# Crystals of space group Cm, calculated band gaps

Listed are 9 crystals of space group Cm with their band gaps, as calculated with r2SCAN in GPAW. Structural relaxation preceded these calculations and was done with PBE. The mean atomic mass is not a calculated result but follows from the formula.

```
crystal,band gap (eV),mean atomic mass (u)
SiGeSn,0.3,73.14
SiGe3,0.6,61.49
Si5Ge2C3,0.0,32.17
SiGe2SnS5,0.8,50.26
Li2CuTeS3I,1.4,53.51
SiGe3Sn2,0.0,80.57
Cu3I2Br,1.2,87.39
Al2GaP3,2.0,36.10
Si11Ge,0.8,31.80
```

Separating the 6 crystals that contain germanium gives a mean band gap of 0.4 eV for them and 1.5 eV for the rest. In this set, the mean atomic mass does not follow the band gap in any clear way.